**Crystals with the half-Heusler structure, calculated density and lattice parameter a**

For 18 crystals with the half-Heusler structure we calculated the density and lattice parameter a with LDA in Quantum ESPRESSO. The values are set out in the following table.

\begin{tabular}{lrr}
\hline
crystal & density (g/cm³) & a (Å) \\
\hline
MgHgSb & 7.5 & 6.7313 \\
CaMgGe & 3.1 & 6.6135 \\
PbClF & 6.6 & 6.4045 \\
NaAlGe & 3.4 & 6.2307 \\
LiMgSb & 4.2 & 6.2228 \\
ZrCoBi & 10.6 & 6.0913 \\
HfPtGe & 13.3 & 6.0685 \\
HfNiSn & 11.0 & 5.9941 \\
TaPtSi & 13.0 & 5.9044 \\
TiPtGe & 10.4 & 5.8709 \\
NbCoSb & 9.0 & 5.8579 \\
NbFeSb & 9.0 & 5.8478 \\
NbRuSi & 7.5 & 5.8198 \\
TiCoSb & 7.9 & 5.7682 \\
LiZnP & 3.9 & 5.5982 \\
TiNiGe & 7.0 & 5.5386 \\
NiPtSi & 11.2 & 5.5027 \\
NiRuSi & 7.9 & 5.4135 \\
\hline
\end{tabular}

The lattice parameter a and the density do not appear to be related in any consistent way here. HfPtGe shows the highest density in the table, at 13.3 g/cm³, whilst CaMgGe shows the lowest, at 3.1 g/cm³. For the 4 entries that contain platinum, the mean density is 12.0 g/cm³. The remaining entries have a mean of 7.0 g/cm³. A similar lattice parameter a does not guarantee a similar density. TiNiGe (5.5386 Å) and NiPtSi (5.5027 Å) have densities of 7.0 g/cm³ and 11.2 g/cm³ respectively.

As a rule, LDA places volumes slightly below measured ones, and densities slightly above.